Values: density of states near the Fermi level and volume per atom of 14 crystals of four elements, obtained from PBEsol calculations run in the unnamed plane-wave code. Unlike the other columns, the mean atomic mass is fixed by the formula.

```
crystal	structure	DOS within 0.2 eV of the Fermi level (states/eV per atom)	volume per atom (Å³)	mean atomic mass (u)
Sr2TiNbO6	I4/m	0.2	12.329	41
CoNiMoSi6	Imm2	0.3	13.655	42
ZrSi2SnC2	Imm2	0.5	15.437	48
LaAl2PbO6	R32	0.2	10.775	50
Ni3RuSi3Ge	Pm	0.2	12.539	54
Ba2HfNbO6	P4/mmm	0.2	13.945	64
AlInSbAs3	Imm2	0.3	27.965	81
TaAlAgRu	I-4m2	0.9	15.469	104
In2Co3Ag3Bi2	Pmm2	0.5	19.021	115
CuAuPd2Sn	P3m1	0.4	17.488	118
InCuAuPd	P3m1	0.3	18.492	120
InNiAuSn	P3m1	0.5	19.205	122
HgSn2Te2Se	I4/mmm	0.3	28.322	129
CuPb3Te2Se2	Pm	0.6	29.168	137
```

In most pairs of crystals, the one with the larger volume per atom also has the higher mean atomic mass. The trend fails for AlInSbAs3 against CuAuPd2Sn. With the larger volume per atom (27.965 Å³ against 17.488 Å³), AlInSbAs3 has the lower mean atomic mass (81 u against 118 u). CoNiMoSi6 is another exception: its volume per atom is larger than that of LaAl2PbO6 (13.655 Å³ against 10.775 Å³), yet its mean atomic mass of 42 u is lower than the 50 u of LaAl2PbO6. At the extremes of volume per atom stand CuPb3Te2Se2 with 29.168 Å³ and LaAl2PbO6 with 10.775 Å³.